## Crystals of space group P4/nmm: calculated maximum lasting d-shell moment, Sommerfeld coefficient and maximum instantaneous d-shell moment

For 11 crystals of space group P4/nmm, we calculated the maximum lasting d-shell moment, Sommerfeld coefficient and maximum instantaneous d-shell moment with PBEsol+DMFT, using w2dynamics 1.1.5 on the bands of Quantum ESPRESSO 7.5, and the results are collected in the table below. All structures had previously been relaxed with r2SCAN, a different method from the one used for the properties. The calculations assume a paramagnet at 600 K. The mean atomic mass listed here is fixed by the formula and is therefore not an outcome of the calculations.

| crystal | mean atomic mass (u) | max. lasting moment of a d shell (μB) | Sommerfeld coefficient γ (mJ/(K²·mol of atoms)) | max. instantaneous moment of a d shell (μB) |
|---|---|---|---|---|
| Cr4GaTl | 80.35 | 1.371 | 6.89 | 2.57 |
| TiHg | 124.23 | 0.408 | 4.79 | 1.75 |
| NiRu | 79.88 | 0.159 | 4.24 | 1.59 |
| IrRu | 146.64 | 0.121 | 2.36 | 1.59 |
| CaNiGe | 57.13 | 0.094 | 2.10 | 0.97 |
| ZrTiGe | 70.57 | 0.229 | 1.96 | 1.65 |
| TiVGe | 57.15 | 0.153 | 1.80 | 1.85 |
| CaFePF | 36.47 | 0.273 | 1.69 | 1.71 |
| CoSiGe | 53.22 | 0.044 | 1.13 | 1.30 |
| NbCrN | 52.97 | 0.118 | 1.02 | 1.91 |
| TiTaN | 80.94 | 0.079 | 0.92 | 1.46 |

- The maximum lasting d-shell moment ranges from 0.044 μB for CoSiGe up to 1.371 μB for Cr4GaTl.
- The Sommerfeld coefficient and the maximum lasting d-shell moment largely move together, so a larger Sommerfeld coefficient mostly comes with a larger maximum lasting d-shell moment.
- Compare IrRu with CaFePF. The Sommerfeld coefficient is larger for IrRu (2.36 mJ/(K²·mol of atoms) against 1.69 mJ/(K²·mol of atoms)), but the maximum lasting d-shell moment of IrRu is smaller (0.121 μB against 0.273 μB).
- The same kind of exception also appears for CaNiGe and TiVGe, where the larger Sommerfeld coefficient belongs to CaNiGe (2.10 mJ/(K²·mol of atoms) against 1.80 mJ/(K²·mol of atoms)) and yet the maximum lasting d-shell moment of CaNiGe is smaller, at 0.094 μB compared with 0.153 μB for TiVGe.